Calculated lattice parameter a and formation energy for crystals of space group P321 that contain fluorine

This page collects the lattice parameter a and formation energy of 17 crystals of space group P321 that contain fluorine, as calculated with PBE+U in VASP 6.6.1. The column for mean atomic mass is derived from the formula alone and is not a calculated result.

<table>
<tr><th>crystal</th><th>mean atomic mass (u)</th><th>a (Å)</th><th>formation energy (eV/atom)</th></tr>
<tr><td>NaMnAlF6</td><td>24</td><td>8.927</td><td>-3.41</td></tr>
<tr><td>LiTiMnF6</td><td>25</td><td>8.848</td><td>-3.32</td></tr>
<tr><td>LiVMnF6</td><td>25</td><td>8.861</td><td>-3.16</td></tr>
<tr><td>Li6VMn2F18</td><td>20</td><td>8.579</td><td>-2.98</td></tr>
<tr><td>NaVFeF6</td><td>27</td><td>9.242</td><td>-2.96</td></tr>
<tr><td>Li6Mn2GeF18</td><td>21</td><td>8.535</td><td>-2.94</td></tr>
<tr><td>NaVCoF6</td><td>27</td><td>9.187</td><td>-2.87</td></tr>
<tr><td>LiGaCoF6</td><td>28</td><td>8.700</td><td>-2.82</td></tr>
<tr><td>LiInCoF6</td><td>33</td><td>9.093</td><td>-2.75</td></tr>
<tr><td>Na2LiFe6F18</td><td>27</td><td>9.055</td><td>-2.73</td></tr>
<tr><td>MgFeCuF6</td><td>29</td><td>8.912</td><td>-2.69</td></tr>
<tr><td>AlNiCuF6</td><td>29</td><td>8.729</td><td>-2.69</td></tr>
<tr><td>LiFeNiF6</td><td>26</td><td>8.696</td><td>-2.68</td></tr>
<tr><td>MnCrAgF6</td><td>37</td><td>9.469</td><td>-2.58</td></tr>
<tr><td>NaNiSnF6</td><td>35</td><td>9.465</td><td>-2.57</td></tr>
<tr><td>Cr2Ag6GeF18</td><td>43</td><td>9.565</td><td>-2.13</td></tr>
<tr><td>MnFe2Cu6F18</td><td>33</td><td>9.048</td><td>-2.12</td></tr>
</table>

Of all the entries, Cr2Ag6GeF18 comes out with the largest lattice parameter a (9.565 Å) and Li6Mn2GeF18 with the smallest lattice parameter a (8.535 Å). There is a general tendency here: where the mean atomic mass is higher, the lattice parameter a is usually larger as well.

Comparing LiGaCoF6 and NaMnAlF6 shows an exception. The mean atomic mass is higher for LiGaCoF6 (28 u) than for NaMnAlF6 (24 u). The lattice parameter a, however, is smaller for LiGaCoF6 (8.700 Å) than for NaMnAlF6 (8.927 Å). The 8 crystals that contain lithium have a mean lattice parameter a of 8.796 Å, compared with 9.172 Å for the rest.